Using CP2K with LDA, density, volume per atom and minimum direct gap were calculated for 13 crystals that contain indium. The table gives the results. The mean atomic mass is not a calculated result. It follows directly from the formula.

```json
[
  {"crystal": "InBO3 (R-3c)", "density (g/cm³)": 5.59, "volume per atom (Å³)": 10.31, "minimum direct gap (eV)": 3.351, "mean atomic mass (u)": 34.7},
  {"crystal": "Sc2GaInO6 (P-6m2)", "density (g/cm³)": 5.26, "volume per atom (Å³)": 11.68, "minimum direct gap (eV)": 2.658, "mean atomic mass (u)": 37.0},
  {"crystal": "Sc2AlIn2N5 (R3m)", "density (g/cm³)": 6.32, "volume per atom (Å³)": 10.95, "minimum direct gap (eV)": 2.338, "mean atomic mass (u)": 41.7},
  {"crystal": "AlInCu2O4 (P-3m1)", "density (g/cm³)": 6.00, "volume per atom (Å³)": 11.51, "minimum direct gap (eV)": 1.385, "mean atomic mass (u)": 41.6},
  {"crystal": "Ga4InP5 (Imm2)", "density (g/cm³)": 4.41, "volume per atom (Å³)": 20.67, "minimum direct gap (eV)": 1.322, "mean atomic mass (u)": 54.9},
  {"crystal": "ScIn3N4 (P-43m)", "density (g/cm³)": 6.21, "volume per atom (Å³)": 14.90, "minimum direct gap (eV)": 1.246, "mean atomic mass (u)": 55.7},
  {"crystal": "GaInCdO4 (Imma)", "density (g/cm³)": 6.90, "volume per atom (Å³)": 12.41, "minimum direct gap (eV)": 1.117, "mean atomic mass (u)": 51.6},
  {"crystal": "ScAl2InSe6 (Cm)", "density (g/cm³)": 4.93, "volume per atom (Å³)": 23.14, "minimum direct gap (eV)": 1.032, "mean atomic mass (u)": 68.8},
  {"crystal": "YScIn2N4 (P3m1)", "density (g/cm³)": 5.74, "volume per atom (Å³)": 15.17, "minimum direct gap (eV)": 0.845, "mean atomic mass (u)": 52.4},
  {"crystal": "InCuO2 (P6_3/mmc)", "density (g/cm³)": 6.49, "volume per atom (Å³)": 13.45, "minimum direct gap (eV)": 0.775, "mean atomic mass (u)": 52.6},
  {"crystal": "AlIn3N4 (Pm)", "density (g/cm³)": 6.40, "volume per atom (Å³)": 13.87, "minimum direct gap (eV)": 0.462, "mean atomic mass (u)": 53.4},
  {"crystal": "GaInP2 (R3m)", "density (g/cm³)": 4.59, "volume per atom (Å³)": 22.30, "minimum direct gap (eV)": 0.376, "mean atomic mass (u)": 61.6},
  {"crystal": "InTe (R3m)", "density (g/cm³)": 5.88, "volume per atom (Å³)": 34.24, "minimum direct gap (eV)": 0.191, "mean atomic mass (u)": 121.2}
]
```

Sorting by volume per atom puts the crystals roughly, but not strictly, in order of rising mean atomic mass. Compare Sc2GaInO6 with Sc2AlIn2N5. The volume per atom of Sc2GaInO6 is 11.68 Å³, that of Sc2AlIn2N5 10.95 Å³, and yet the mean atomic mass of Sc2GaInO6 (37.0 u) is lower than that of Sc2AlIn2N5 (41.7 u). LDA usually gives volumes slightly smaller than measured, and so densities slightly too high.